### Results for films with (001) faces that contain oxygen: surface energy and mean nearest-neighbour distance

Listed below are 14 films with (001) faces that contain oxygen with their surface energy and mean nearest-neighbour distance. All values were calculated with rigid-ion Morse, using LAMMPS 22 Jul 2025.

```
crystal       crystal structure    film  surface energy (J/m²)  mean nearest-neighbour distance (Å)
Al2O3(001)                 C2/m  21.7 Å                  2.475                                 1.73
TiGeO4(001)             P-42_1m  17.6 Å                  2.392                                 1.87
ZnSn2O5(001)               Cmcm  10.3 Å                  1.993                                 1.95
MgSiO3(001)                Pnma   7.2 Å                  1.853                                 1.80
CaTiO3(001)                Pnma  10.7 Å                  1.667                                 1.99
TiSiO4(001)                P2/c   8.9 Å                  1.383                                 1.76
ScAlO3(001)                C2/m  12.8 Å                  1.342                                 1.89
TiO2(001)              I4_1/amd  12.0 Å                  1.311                                 1.92
MgZnO2(001)            I4_1/amd   8.5 Å                  1.064                                 2.08
MgSnO3(001)                C2/m   6.0 Å                  1.055                                 1.98
Ba2SnO4(001)             I4/mmm  13.2 Å                  0.619                                 2.27
SrO(001)              rock salt  15.4 Å                  0.590                                 2.57
BaO(001)              rock salt   5.5 Å                  0.576                                 2.75
BaGeO3(001)          P2_12_12_1   6.4 Å                  0.495                                 1.90
```

As a rule, though with exceptions, a crystal with a higher surface energy here has a smaller mean nearest-neighbour distance. One exception: MgZnO2(001) has a higher surface energy than BaGeO3(001), 1.064 J/m² against 0.495 J/m², but a larger mean nearest-neighbour distance, 2.08 Å against 1.90 Å.